The table below lists the maximum zone-centre phonon frequency without LO shift, longitudinal speed of sound and Poisson's ratio of 9 crystals of space group Pnma that contain silicon. I calculated all values with PBEsol in Quantum ESPRESSO.

```
crystal  max. phonon at Γ, no LO shift (cm⁻¹)  longitudinal speed of sound (km/s)  Poisson's ratio
TiPtSi                                 452.47                                 5.8           0.2823
TiPdSi                                 411.38                                 6.7           0.2785
PtSi                                   412.02                                 4.9           0.3253
ZrSi                                   401.67                                 7.0           0.2309
Sr2Si                                  230.98                                 4.0           0.2504
ZrPtSi                                 388.31                                 5.7           0.2667
Ba2Si                                  215.80                                 3.1           0.2797
TiSi                                   464.53                                 8.3           0.2232
HfPtSi                                 395.55                                 5.0           0.2737
```

A higher longitudinal speed of sound usually goes with a higher maximum zone-centre phonon frequency without LO shift here. Compare ZrSi with TiPtSi. Although ZrSi has the higher longitudinal speed of sound, 7.0 km/s against 5.8 km/s, its maximum zone-centre phonon frequency without LO shift of 401.67 cm⁻¹ is lower than that of TiPtSi, 452.47 cm⁻¹.

The same kind of exception occurs with ZrPtSi and PtSi. Although ZrPtSi has a higher longitudinal speed of sound (5.7 km/s, versus 4.9 km/s for PtSi), its maximum zone-centre phonon frequency without LO shift is lower, namely 388.31 cm⁻¹ versus 412.02 cm⁻¹. The highest maximum zone-centre phonon frequency without LO shift in the table belongs to TiSi, at 464.53 cm⁻¹, and the lowest to Ba2Si, at 215.80 cm⁻¹.